Calculated Poisson's ratio, elastic constant C11, elastic constant C13 and shear modulus across crystals of space group P3m1

We computed Poisson's ratio, elastic constant C11, elastic constant C13 and shear modulus with PBEsol in the unnamed plane-wave code for 14 crystals of space group P3m1, and the table gives the results.

| crystal | Poisson's ratio | C11 (GPa) | C13 (GPa) | shear modulus (GPa) |
|---|---|---|---|---|
| ZrAl2W3C2 | 0.25 | 336 | 148 | 121.1 |
| Zr2TaSiC4 | 0.36 | 258 | 122 | 50.6 |
| HfVWC3 | 0.24 | 555 | 226 | 195.9 |
| HfTi2CN2 | 0.22 | 519 | 166 | 191.0 |
| AlGaInN3 | 0.29 | 296 | 90 | 81.9 |
| Zn2Hg2TeS3 | 0.36 | 77 | 42 | 17.3 |
| In6SbAs4P | 0.30 | 88 | 30 | 24.6 |
| In6SbAs3P2 | 0.30 | 91 | 31 | 25.2 |
| ZrNb3Al2C2 | 0.23 | 316 | 109 | 114.6 |
| WSi3C4 | 0.24 | 460 | 90 | 147.1 |
| ZrTa2SiC4 | 0.36 | 293 | 154 | 57.2 |
| HfCdN2 | 0.35 | 324 | 102 | 62.0 |
| Ga6Sb3As2P | 0.25 | 114 | 29 | 36.2 |
| Zr2NbCN2 | 0.24 | 501 | 187 | 175.9 |

Looking at the shear modulus, HfVWC3 sits at the top with 195.9 GPa, while Zn2Hg2TeS3 is at the bottom with 17.3 GPa. The shear modulus and the elastic constant C11 tend to go up together: where the shear modulus is higher, the elastic constant C11 is mostly higher as well. Look at AlGaInN3 and HfCdN2 to see that the rule is not strict: AlGaInN3 has a higher shear modulus (81.9 GPa against 62.0 GPa), but a lower elastic constant C11 (296 GPa against 324 GPa). A mean shear modulus of 131.7 GPa holds for the 8 crystals that contain carbon, while the rest average 41.2 GPa.